## Crystals that contain magnesium compared by transverse speed of sound, Poisson's ratio and density

The table lists the transverse speed of sound, Poisson's ratio and density of 13 crystals that contain magnesium, calculated with LDA in SIESTA.

\begin{tabular}{lrrr}
\hline
crystal & transverse speed of sound (km/s) & Poisson's ratio & density (g/cm³) \\
\hline
Mg8SiGe3 (Pm-3m) & 4.08 & 0.18 & 2.90 \\
MgTe (rock salt) & 2.63 & 0.22 & 4.95 \\
RbMgF3 (cubic perovskite) & 3.55 & 0.24 & 4.39 \\
Mg2SiGeAs4 (I-4) & 2.61 & 0.31 & 3.91 \\
MgSiAs2 (I-42d) & 2.78 & 0.31 & 3.65 \\
Mg3Sb (Cu3Au type) & 2.30 & 0.33 & 3.71 \\
MgCdTe2 (I-42d) & 1.63 & 0.36 & 5.02 \\
MgZnSe2 (P-6m2) & 2.04 & 0.36 & 4.51 \\
Mg2SeS (Cm) & 2.39 & 0.37 & 2.76 \\
MgCd2Se3 (P3m1) & 1.70 & 0.39 & 5.07 \\
MgHg2S3 (P3m1) & 1.60 & 0.39 & 5.97 \\
MgZnPI (P3m1) & 1.45 & 0.40 & 3.89 \\
MgZnAsI (P3m1) & 1.13 & 0.42 & 4.34 \\
\hline
\end{tabular}

The transverse speed of sound tends to be lower where the Poisson's ratio is higher. Compare Mg2SeS and MgCdTe2: the Poisson's ratio is 0.37 against 0.36, the transverse speed of sound 2.39 km/s against 1.63 km/s, so Mg2SeS combines a higher Poisson's ratio with a transverse speed of sound that is higher. Mean transverse speed of sound: 3.16 km/s for the 3 crystals that contain silicon, 2.04 km/s for the rest.